## Calculated volume per atom and density of crystals of space group C2 that contain germanium

The volume per atom and density reported here for 10 crystals of space group C2 that contain germanium are calculated values. I obtained them with r2SCAN, as implemented in VASP 6.6.1, and list them in the table. The mean atomic mass is given for reference and comes from the chemical formula, not from any calculation.

| crystal | mean atomic mass (u) | volume per atom (Å³) | density (g/cm³) |
|---|---|---|---|
| Hf2SiGe3 | 100.49 | 17.12 | 9.745 |
| Si8GeSn3 | 54.45 | 23.63 | 3.827 |
| GeSeS | 61.22 | 21.32 | 4.768 |
| Ta3Si4Ge2 | 88.94 | 14.98 | 9.857 |
| HfSi3Ge2N8 | 37.15 | 10.90 | 5.660 |
| Ti3NbSi4Ge4 | 53.28 | 15.01 | 5.894 |
| Si3Ge5Pb2 | 86.18 | 24.76 | 5.780 |
| ScInSiGeO7 | 33.86 | 12.29 | 4.575 |
| ZrHfSi2Ge2 | 78.52 | 17.01 | 7.664 |
| Zr2Ti2Si5Ge3 | 53.04 | 15.99 | 5.509 |

The density ranges from 3.827 g/cm³ for Si8GeSn3 to 9.857 g/cm³ for Ta3Si4Ge2. On the whole, the density rises with the mean atomic mass: where the mean atomic mass is higher, the density is mostly higher too. I find a departure from this tendency in Si8GeSn3 and HfSi3Ge2N8. The mean atomic mass is 54.45 u for Si8GeSn3 and 37.15 u for HfSi3Ge2N8, so it is higher for Si8GeSn3, yet the density of Si8GeSn3, 3.827 g/cm³, is lower than the 5.660 g/cm³ of HfSi3Ge2N8. Although its atoms are heavier, Si8GeSn3 is the less dense of the two. The reason is that they take up more room, with a volume per atom of 23.63 Å³ against 10.90 Å³ for HfSi3Ge2N8. A further exception is found for GeSeS and Ti3NbSi4Ge4: GeSeS has the higher mean atomic mass (61.22 u against 53.28 u), yet its density of 4.768 g/cm³ is lower than the 5.894 g/cm³ of Ti3NbSi4Ge4. GeSeS has heavier atoms than Ti3NbSi4Ge4 and is nevertheless less dense. This is because each atom of GeSeS occupies 21.32 Å³, compared with 15.01 Å³ in Ti3NbSi4Ge4, which more than offsets the higher mass. Of the crystals in the table, 3 contain hafnium. Their density averages 7.690 g/cm³, against 5.744 g/cm³ for all others.